Lattice parameter a and transverse speed of sound for a set of crystals of space group Pm-3m that contain phosphorus

Listed below are the calculated lattice parameter a and transverse speed of sound of 9 crystals of space group Pm-3m that contain phosphorus. The calculations were done with PET-MAD-S 1.6 in UPET 0.3.1.

```
crystal  a (Å)  transverse speed of sound (km/s)
Lu4As3P  5.628                               2.8
Lu4Bi3P  6.007                               1.9
La4SbP3  6.168                               2.8
Ca3PI3   6.175                               2.4
Y3TlP4   5.710                               2.8
Mg3GaP   4.841                               2.8
Y3GaP4   5.619                               3.2
Y3InP4   5.665                               3.1
Y3AlP4   5.597                               3.5
```

In most cases, a higher transverse speed of sound goes together with a smaller lattice parameter a. The trend does not hold for Y3InP4 and Mg3GaP. Although Y3InP4 has the higher transverse speed of sound of the two (3.1 km/s against 2.8 km/s), its lattice parameter a is larger than that of Mg3GaP (5.665 Å against 4.841 Å). Consider Y3AlP4 5.597 Å, Y3GaP4 5.619 Å, Y3InP4 5.665 Å, Y3TlP4 5.710 Å. Here one element is exchanged for the one below it in the same group, and each exchange raises the lattice parameter a.